### Computed transverse speed of sound and Young's modulus of selected crystals of three elements

For 11 crystals of three elements, the transverse speed of sound and Young's modulus given here were calculated with PET-OMat-S, using UPET 0.3.1.

```
crystal	structure	transverse speed of sound (km/s)	Young's modulus (GPa)
Ti2RuMo	Heusler	2.67	155
Rb3Ag3As2	R-3m	1.16	17
Co3Ni3Ru	R3m	3.30	261
V2Co3Cu3	C2/m	3.04	205
W2P3N	Cm	3.10	222
GaIn2Sb3	I-4m2	1.90	50
InBAs2	P-4m2	2.51	90
In4BSb5	Cm	2.00	57
Al4SbAs3	Pm-3m	2.45	75
VGaC2	P3m1	3.25	140
TaNbN2	C2	4.35	531
```

A tendency can be seen for the transverse speed of sound to be higher in those crystals whose Young's modulus is higher. V2Co3Cu3 and VGaC2 illustrate that the relation is not strict: V2Co3Cu3 has the higher Young's modulus of the two (205 GPa against 140 GPa), yet the lower transverse speed of sound (3.04 km/s against 3.25 km/s).